# Computed values for crystals of three elements: elastic constant C33, formation energy, elastic constant C11 and Young's modulus

Listed here are 8 crystals of three elements with their elastic constant C33, formation energy, elastic constant C11 and Young's modulus, all calculated with PBE using VASP 6.6.1.

| crystal | C33 (GPa) | formation energy (eV/atom) | C11 (GPa) | Young's modulus (GPa) |
|---|---|---|---|---|
| Zr3CN2 (I4/mmm) | 487.40 | -1.519 | 454.65 | 401.4 |
| Zn2CdO3 (P3m1) | 202.63 | -1.247 | 155.89 | 81.0 |
| LaPt2Sn (P4/mmm) | 135.93 | -0.744 | 136.12 | 61.5 |
| ZnCdSe2 (P-4m2) | 67.89 | -0.651 | 81.16 | 52.6 |
| HfWC2 (P4/mmm) | 695.78 | -0.420 | 536.49 | 490.9 |
| SrTiN2 (P4/nmm) | 179.33 | -1.382 | 180.50 | 134.5 |
| HfWTe8 (P422) | 81.10 | -0.237 | 77.62 | 51.7 |
| WSiC2 (R3m) | 437.34 | 0.277 | 415.80 | 294.9 |

At 0.277 eV/atom, the formation energy of WSiC2 is the highest in the table. The formation energy of Zr3CN2, at -1.519 eV/atom, is the lowest. Within this set of crystals, the Young's modulus cannot be read off from the formation energy. Taking the 3 crystals that contain tungsten separately gives a mean formation energy of -0.127 eV/atom, while the remaining crystals average -1.109 eV/atom.